### Table of crystals that contain nitrogen: Fermi velocity and density

The table lists the Fermi velocity and density of 10 crystals that contain nitrogen. All values were calculated with PBE+D3(BJ) in VASP. It cannot be concluded from calculations of this kind that every crystal listed can be made. Some of them exist only on paper.

```
crystal	structure	mean Fermi velocity (×10⁵ m/s)	density (g/cm³)
MgN2	I4/mmm	4.2	3.0
SrN2	I4/mmm	5.1	4.2
HgSnN2	P-6m2	3.3	8.1
WN	I4/mmm	3.7	14.0
GaSbAsN	R3m	5.8	6.0
ZnNiBrN	R3m	2.4	6.6
InN	WC type	4.0	8.1
InBBiN	Cm	6.8	7.6
Mo2N	R-3m	4.1	9.7
AlCuBrN	R3m	3.2	4.6
```

At the top of the range in density stands WN, with 14.0 g/cm³. At the bottom stands MgN2, with 3.0 g/cm³. Between density and Fermi velocity, no clear connection appears in this table.